For 7 crystals that contain zirconium, volume per atom, band gap and formation energy were computed using PBE+D3(BJ)-ATM in the unnamed code, and the results are collected below.

```
crystal	structure	volume per atom (Å³)	band gap (eV)	formation energy (eV/atom)
ZrHfO4	P4/mmm	10.950	3.34	-3.4373
Ba2ZrHfO6	P4/mmm	14.774	3.33	-3.3925
ZrTiO4	P4/mmm	10.155	1.40	-3.0756
ZrNbO4	P4/mmm	10.632	0.00	-2.8567
Ba2ZrSnO6	P4/mmm	14.598	2.23	-2.8420
ZrSiO4	P4/mmm	9.598	0.00	-2.3386
ZrTiSe2S2	P3m1	21.462	0.00	-1.3692
```

Broadly, where the formation energy is higher, the band gap is smaller. Ba2ZrSnO6 and ZrTiO4 go against this: Ba2ZrSnO6 has the higher formation energy (-2.8420 eV/atom against -3.0756 eV/atom), yet its band gap is larger, 2.23 eV against 1.40 eV. Of all entries, ZrTiSe2S2 has the highest formation energy (-1.3692 eV/atom) and ZrHfO4 the lowest (-3.4373 eV/atom).

Calculations of this kind do not show whether all of these crystals can be made. Some exist only on paper.